This entry gives change in volume per atom and maximum gap near the Fermi level for 12 point defects in crystals that contain phosphorus. The values come from r2SCAN calculations in the unnamed plane-wave code.

| crystal | crystal structure | defect | change in volume (%) | max. gap near the Fermi level (eV) |
|---|---|---|---|---|
| CdGeP2 | I-42d | N-doped, cell of 32 atoms | −3.17 | 0.9 |
| ZnSnP2 | I-42d | Mo-doped, cell of 40 atoms | −0.92 | 0.8 |
| AlGa5As3P3 | Pm | Si-doped, cell of 24 atoms | −0.10 | 1.3 |
| ZnGeP2 | I-42d | Si-doped, cell of 32 atoms | 0.43 | 1.1 |
| In3CuP2Te2 | P-4m2 | Ge-doped, cell of 32 atoms | 0.66 | 0.4 |
| GaP | zinc blende | 3.7% Se | 0.96 | 0.5 |
| Ga2AsP | Cm | 12.5% S | 0.97 | 1.4 |
| Cd2Si2As3P | C2 | Ge-doped, cell of 32 atoms | 1.01 | 0.8 |
| Li2PNO2 | Cmc2_1 | 12.5% C | 1.15 | 4.0 |
| CuPN2 | I-42d | As-doped, cell of 40 atoms | 1.49 | 2.0 |
| ZnCdSi2P4 | I-4 | Sb-doped, cell of 40 atoms | 2.09 | 0.6 |
| CdP2 | Pna2_1 | Sn-doped, cell of 24 atoms | 3.16 | 1.0 |

The largest change in volume per atom is that of Sn-doped CdP2, at 3.16 %. The smallest change in volume per atom is that of N-doped CdGeP2, at −3.17 %. There is no clear link between maximum gap near the Fermi level and change in volume per atom here.